**Data brief on crystals of space group Pnma: band gaps**

This brief covers 9 crystals of space group Pnma. The band gaps in the table come from my MS2 calculations in VASP. Before these calculations, all structures were relaxed with r2SCAN. The mean atomic mass is not a calculated result. It follows directly from the formula.

```
crystal  mean atomic mass (u)  band gap (eV)
Sr2Si                    67.8            0.6
ZrO2                     41.1            3.2
CsBaI3                  130.2            4.2
Sr2Sn                    98.0            0.4
NiSi                     43.4            0.0
IrSi                    110.2            0.0
TiO2                     26.6            2.2
CaCo2O4                  31.7            1.8
Sr2Ge                    82.6            0.6
```

Mean band gap: 0.2 eV for the 3 crystals that contain silicon, 2.1 eV for all others. Sorting by band gap does not bring the mean atomic mass into any recognisable order.